### Computed elastic constant C44 and elastic constant C13 for crystals that contain zinc

We calculated the elastic constant C44 and elastic constant C13 of 10 crystals that contain zinc with PBE+D3(BJ), using the unnamed plane-wave code, and collected the results in this table.

```
crystal,C44 (GPa),C13 (GPa)
ZnH2O2 (P-3m1),26,21.1
ZnSiN2 (R3m),75,91.6
Zn3CdBr2Cl6 (P3m1),5,8.3
ZnSnSe2 (R3m),9,11.8
ZnSe (P4/nmm),21,19.5
ZnCl2 (R-3m),5,7.7
Zn2BrCl3 (P3m1),5,7.8
ZnPbI4 (R-3m),6,7.8
Zn2NCl (R3m),5,14.1
ZnCd3Br2Cl6 (P3m1),5,9.2
```

In most cases, the crystals with a higher elastic constant C13 also show a higher elastic constant C44. Zn2NCl and ZnPbI4 go against the trend. With 14.1 GPa against 7.8 GPa, Zn2NCl has the higher elastic constant C13, yet its elastic constant C44 of 5 GPa is lower than the 6 GPa of ZnPbI4. The highest elastic constant C13 in the table belongs to ZnSiN2, at 91.6 GPa, and the lowest elastic constant C13 belongs to ZnCl2, at 7.7 GPa.